**Gap between filled and empty levels and maximum shift of a host atom of sulfur vacancies in crystals that contain sulfur from calculation**

Listed below are 13 sulfur vacancies in crystals that contain sulfur with their gap between filled and empty levels and maximum shift of a host atom, all calculated with PBEsol in VASP 6.6.1.

| crystal | crystal structure | defect | gap between filled and empty levels (eV) | max. shift of a host atom (Å) |
|---|---|---|---|---|
| PbSnS2 | Pmmm | S vacancy (next to 6 Sn), cell of 23 atoms | 0.000 | 0.1 |
| ZnHgSeS | P3m1 | S vacancy, cell of 35 atoms | 0.132 | 1.7 |
| Sb2Te2S | – | S vacancy, sheet, cell of 34 atoms | 0.179 | 0.1 |
| PdPt3S4 | Fmmm | S vacancy, cell of 23 atoms | 0.212 | 0.2 |
| Hf2Sn2SeS7 | Cm | S vacancy (site 3 of 5), cell of 23 atoms | 0.394 | 0.5 |
| TlBiS2 | R-3m | S vacancy, cell of 27 atoms | 0.576 | 0.2 |
| MgGeCS | Pmm2 | S vacancy, cell of 31 atoms | 0.592 | 0.2 |
| Lu2CdS4 | spinel | S vacancy, cell of 27 atoms | 1.066 | 1.2 |
| NbCu3S4 | P-43m | S vacancy, cell of 31 atoms | 1.154 | 0.1 |
| MgS | rock salt | S vacancy, cell of 31 atoms | 1.290 | 0.1 |
| Zn2Cd2SeS3 | Pm | S vacancy (site 3 of 3), cell of 31 atoms | 1.690 | 0.6 |
| Mg4TeSe2S | Cm | S vacancy, cell of 31 atoms | 1.777 | 0.3 |
| Zn3P2S8 | P-4n2 | S vacancy (3-fold site), cell of 25 atoms | 1.784 | 1.1 |

Sorted by gap between filled and empty levels, the crystals fall in no recognizable order of maximum shift of a host atom. Of the entries, 3 contain zinc. Their mean maximum shift of a host atom is 1.1 Å, against 0.3 Å for the remainder. The S vacancy in Mg4TeSe2S and the S vacancy in Zn3P2S8 have nearly the same gap between filled and empty levels (1.777 eV and 1.784 eV) but clearly different maximum shift of a host atom: 0.3 Å against 1.1 Å.